### Calculated defect formation energy, maximum shift of a host atom and outward shift of the neighbours for point defects in crystals that contain gallium

The table below lists the defect formation energy, maximum shift of a host atom and outward shift of the neighbours of 8 point defects in crystals that contain gallium, calculated with MACE-MPA-0+D3(BJ) in MACE.

| crystal | crystal structure | defect | defect formation energy (eV) | max. shift of a host atom (Å) | mean outward shift of neighbours (Å) |
|---|---|---|---|---|---|
| GaIn3Se4 | P3m1 | In-on-Ga antisite, cell of 32 atoms | 0.1 | 0.14 | 0.13 |
| Ga4TeSe2S | P3m1 | Te-on-S antisite, cell of 32 atoms | 0.7 | 0.10 | 0.10 |
| AlGa2In5Sb8 | Amm2 | In-on-Sb antisite (next to 2 Ga and 2 In), cell of 32 atoms | 0.9 | 0.10 | −0.03 |
| Ga6PN5 | Cm | N vacancy (site 2 of 5), cell of 23 atoms | 2.8 | 0.38 | −0.10 |
| AlGaCu2S4 | I-4 | Al vacancy, cell of 31 atoms | 3.9 | 0.14 | −0.12 |
| Al2GaN3 | Cm | N vacancy (site 5 of 6), cell of 35 atoms | 3.8 | 0.17 | −0.13 |
| Ga3InSe3S | P3m1 | Ga vacancy (next to 1 Ga and 3 Se), cell of 31 atoms | 2.5 | 1.27 | −0.32 |
| GaInAs2 | Cm | As vacancy (site 2 of 6), cell of 23 atoms | 2.2 | 1.09 | −0.41 |

In most cases, the crystals with the larger outward shift of the neighbours showed the smaller maximum shift of a host atom. The In-on-Ga antisite in GaIn3Se4 and the In-on-Sb antisite in AlGa2In5Sb8 went against this trend. The In-on-Ga antisite in GaIn3Se4 had the larger outward shift of the neighbours of the two (0.13 Å against −0.03 Å), yet its maximum shift of a host atom was larger: 0.14 Å against 0.10 Å. A mean maximum shift of a host atom of 0.14 Å was found for the 3 crystals that contain aluminium, compared with 0.60 Å for the remainder.

Defect energies were computed for neutral defects, with atoms exchanged against the pure elements.